### Table of maximum gap near the Fermi level and maximum atomic spin moment for point defects in crystals that contain phosphorus

Ran 11 point defects in crystals that contain phosphorus in VASP 6.6.1 with mBJ. The table lists the resulting maximum gap near the Fermi level and maximum atomic spin moment. Structures were relaxed beforehand with a different method, PBEsol.

| crystal | crystal structure | defect | max. gap near the Fermi level (eV) | max. spin moment of an atom (μB) |
|---|---|---|---|---|
| Al2BP3 | I-4m2 | P interstitial, cell of 31 atoms | 0.533 | 0.252 |
| Na6BiP | P-6m2 | Na vacancy (3-fold site), cell of 23 atoms | 0.774 | 0.159 |
| AlInP2 | P-4m2 | In vacancy, cell of 31 atoms | 1.551 | 0.123 |
| Ca3P2O8 | R-3m | Ca vacancy (10-fold site), cell of 51 atoms | 7.356 | 0.453 |
| GaInP2 | R3m | Pb-doped, cell of 28 atoms | 1.139 | 0.167 |
| Ba2PCl | R-3m | S-doped, cell of 28 atoms | 1.765 | 0.075 |
| BeSiP2 | R3m | Be vacancy, cell of 51 atoms | 0.452 | 0.000 |
| Al2SbP | P-4m2 | Al-on-Sb antisite, cell of 32 atoms | 0.341 | 0.151 |
| Al2AsP | R3m | Pb-doped, −1.2% biaxial strain in the (0001) plane, cell of 28 atoms | 1.146 | 0.125 |
| Al4AsP3 | Cm | As vacancy, cell of 31 atoms | 1.120 | 0.045 |
| Fe3PO7 | R3m | 14.3% F | 0.851 | 4.120 |

Maximum gap near the Fermi level runs from 0.341 eV for the Al-on-Sb antisite in Al2SbP up to 7.356 eV for the Ca vacancy in Ca3P2O8. No clear link between maximum atomic spin moment and maximum gap near the Fermi level in this table.